Young's modulus and volume per atom of crystals that contain oxygen

This table lists the Young's modulus and volume per atom of 9 crystals that contain oxygen, calculated with rigid-ion Morse in LAMMPS.

| crystal | Young's modulus (GPa) | volume per atom (Å³) |
|---|---|---|
| MnSiO3 (R-3) | 152.14 | 9.845 |
| Li2SiO3 (Cmc2_1) | 104.80 | 10.019 |
| Mg3ZnGe2O8 (P-3m1) | 97.88 | 11.297 |
| MgSc4ZnO8 (F-43m) | 190.08 | 11.925 |
| SrCaSn2O6 (P4/mmm) | 231.91 | 13.203 |
| Mg4ZrGeO8 (I-4) | 33.74 | 13.266 |
| Ba2ZrTiO6 (P4/mmm) | 242.51 | 13.766 |
| BaCaZr2O6 (Pmm2) | 236.97 | 14.473 |
| Sr4Al6O13 (I-43m) | 54.12 | 16.193 |

The volume per atom does not follow the Young's modulus in any evident way within this set.